# Minimum direct gap and electron affinity of films that contain gallium

Calculated values of minimum direct gap and electron affinity for 9 films that contain gallium follow. Method: PBE+D4, program: CP2K. All geometries come from a prior relaxation with PBE.

| crystal | crystal structure | film | minimum direct gap (eV) | electron affinity (eV) |
|---|---|---|---|---|
| Ga2SbP(11-20) | R3m | 6.2 Å | 0.4 | 4.73 |
| Al4GaP5(11-20) | R3m | 5.8 Å | 0.5 | 5.29 |
| AlGa2As3(11-20) | P3m1 | 6.1 Å | 0.7 | 4.64 |
| GaCuAsCl(010) | Cc | 11.8 Å | 0.9 | 3.78 |
| AlGaPN(11-20) | R3m | 3.5 Å | 0.9 | 4.13 |
| GaCuAsBr(11-20) | R3m | 8.1 Å | 1.3 | 3.86 |
| Ga2O3(100) | C2/m | 12.1 Å | 2.0 | 5.16 |
| CsRbGa2S4(100) | C2 | 10.6 Å | 2.3 | 2.52 |
| AlGaO3(0001) | R-3 | 4.5 Å | 2.7 | 3.28 |

The minimum direct gap ranges from 0.4 eV for Ga2SbP(11-20) to 2.7 eV for AlGaO3(0001). Crystals with a larger minimum direct gap mostly have a smaller electron affinity. Counterexample: Ga2O3(100), minimum direct gap 2.0 eV, electron affinity 5.16 eV, against GaCuAsCl(010), minimum direct gap 0.9 eV, electron affinity 3.78 eV. The minimum direct gap is larger for Ga2O3(100), the electron affinity larger. For the remaining entries the mean minimum direct gap is 1.6 eV, against 0.6 eV for the 3 that contain phosphorus.